Using VASP at the TPSS level, we obtain the formation energy and mean nearest-neighbour distance of 10 crystals of two elements, listed in the table.

\begin{tabular}{lrr}
\hline
crystal & formation energy (eV/atom) & mean nearest-neighbour distance (Å) \\
\hline
SrO (P6\_3/mmc) & -2.7238 & 2.4768 \\
Ag3Pb (Cu3Au type) & 0.0852 & 3.0315 \\
Ge3C (Imm2) & 0.4062 & 2.0456 \\
ZnAg3 (Cu3Au type) & -0.0352 & 2.8451 \\
NiIr5 (P-6m2) & 0.0879 & 2.6457 \\
RhPb (P6/mmm) & -0.0330 & 2.7969 \\
AgPt (NiAs type) & -0.0476 & 2.7860 \\
Y6O (P-31m) & -0.8368 & 2.4368 \\
ScN (zinc blende) & -1.6466 & 2.1198 \\
TiZn (CsCl type) & -0.2151 & 2.6840 \\
\hline
\end{tabular}

Comparing the mean nearest-neighbour distance with the formation energy, we see no consistent pattern.